### Comparing longitudinal speed of sound, volume per atom, minimum direct gap and refractive index in crystals that contain magnesium

What the table holds is the longitudinal speed of sound, volume per atom, minimum direct gap and refractive index of 13 crystals that contain magnesium, and every value comes from a PBE calculation run in VASP.

| crystal | structure | longitudinal speed of sound (km/s) | volume per atom (Å³) | minimum direct gap (eV) | long-wavelength refractive index |
|---|---|---|---|---|---|
| Mg2PBr | P3m1 | 5.05 | 23.390 | 1.829 | 2.4 |
| MgIn2O4 | spinel | 6.05 | 13.241 | 1.829 | 2.0 |
| Mg2SnO4 | spinel | 6.99 | 11.623 | 1.905 | 2.0 |
| CaMg2N2 | P-3m1 | 8.29 | 13.394 | 2.012 | 2.4 |
| MgGa4CdO8 | F-43m | 6.53 | 11.420 | 2.158 | 2.0 |
| Mg2Se3C2O3 | C2 | 3.73 | 20.565 | 2.260 | 2.0 |
| MgSe | wurtzite | 4.57 | 26.902 | 2.553 | 2.2 |
| Mg4PCl5 | P-62m | 4.97 | 25.090 | 2.689 | 1.8 |
| Mg2SnO4 | Pbam | 7.00 | 11.498 | 2.727 | 1.9 |
| Mg4SiGeO8 | C2/m | 8.35 | 10.300 | 3.336 | 1.8 |
| Mg2SiSnO6 | R3 | 7.68 | 10.290 | 3.471 | 1.9 |
| Mg4Al6SO12 | I-43m | 7.91 | 13.922 | 4.083 | 1.7 |
| MgHf2ZnO6 | R3 | 5.98 | 11.716 | 4.416 | 2.1 |

There's a trend here: go to a larger volume per atom and the longitudinal speed of sound tends to be lower. Not every pair fits. With 13.394 Å³, CaMg2N2 has a larger volume per atom than MgGa4CdO8 (11.420 Å³), and still its longitudinal speed of sound of 8.29 km/s is higher than that of MgGa4CdO8, 6.53 km/s. Look also at Mg4Al6SO12 and Mg2SnO4 (spinel). With 13.922 Å³ against 11.623 Å³, Mg4Al6SO12 has the larger volume per atom, but its longitudinal speed of sound of 7.91 km/s is higher than the 6.99 km/s of Mg2SnO4 (spinel), so this pair breaks the tendency as well.